## Computed values for crystals of three elements: Fermi velocity and volume per atom

Calculations with r2SCAN in VASP give the Fermi velocity and volume per atom of the 11 crystals of three elements listed in the table below. One column stands apart: the mean atomic mass is fixed by the formula and is not a result of the calculations.

```json
[
  {"crystal": "ZrNbC", "structure": "P3m1", "mean atomic mass (u)": 65.4, "mean Fermi velocity (×10⁵ m/s)": 2.839, "volume per atom (Å³)": 15.45},
  {"crystal": "YNiC2", "structure": "Amm2", "mean atomic mass (u)": 42.9, "mean Fermi velocity (×10⁵ m/s)": 3.925, "volume per atom (Å³)": 12.12},
  {"crystal": "Ta2AlC", "structure": "R-3m", "mean atomic mass (u)": 100.2, "mean Fermi velocity (×10⁵ m/s)": 4.220, "volume per atom (Å³)": 14.60},
  {"crystal": "RuWSi2", "structure": "Heusler", "mean atomic mass (u)": 85.3, "mean Fermi velocity (×10⁵ m/s)": 4.850, "volume per atom (Å³)": 13.21},
  {"crystal": "LiCo2Ge", "structure": "Heusler", "mean atomic mass (u)": 49.4, "mean Fermi velocity (×10⁵ m/s)": 5.173, "volume per atom (Å³)": 10.64},
  {"crystal": "Ni2AgGe", "structure": "Heusler", "mean atomic mass (u)": 74.5, "mean Fermi velocity (×10⁵ m/s)": 5.999, "volume per atom (Å³)": 12.91},
  {"crystal": "AlInAs2", "structure": "P-3m1", "mean atomic mass (u)": 72.9, "mean Fermi velocity (×10⁵ m/s)": 6.137, "volume per atom (Å³)": 20.70},
  {"crystal": "GaCuTe2", "structure": "R-3m", "mean atomic mass (u)": 97.1, "mean Fermi velocity (×10⁵ m/s)": 6.611, "volume per atom (Å³)": 22.59},
  {"crystal": "SrCaHg2", "structure": "Heusler", "mean atomic mass (u)": 132.2, "mean Fermi velocity (×10⁵ m/s)": 7.354, "volume per atom (Å³)": 29.03},
  {"crystal": "LiIn2Ir", "structure": "Heusler", "mean atomic mass (u)": 107.2, "mean Fermi velocity (×10⁵ m/s)": 9.374, "volume per atom (Å³)": 17.06},
  {"crystal": "GaInBi2", "structure": "P4/mmm", "mean atomic mass (u)": 150.6, "mean Fermi velocity (×10⁵ m/s)": 10.151, "volume per atom (Å³)": 27.47}
]
```

A higher Fermi velocity mostly goes together with a higher mean atomic mass in this table, although some crystals depart from this. Exceptions exist, and AlInAs2 and Ta2AlC provide one. Although AlInAs2 has the higher Fermi velocity of the two, 6.137 ×10⁵ m/s against 4.220 ×10⁵ m/s, its mean atomic mass of 72.9 u is lower than that of Ta2AlC, 100.2 u. Of all the crystals in the table, GaInBi2 has the highest Fermi velocity, 10.151 ×10⁵ m/s, and ZrNbC the lowest, 2.839 ×10⁵ m/s.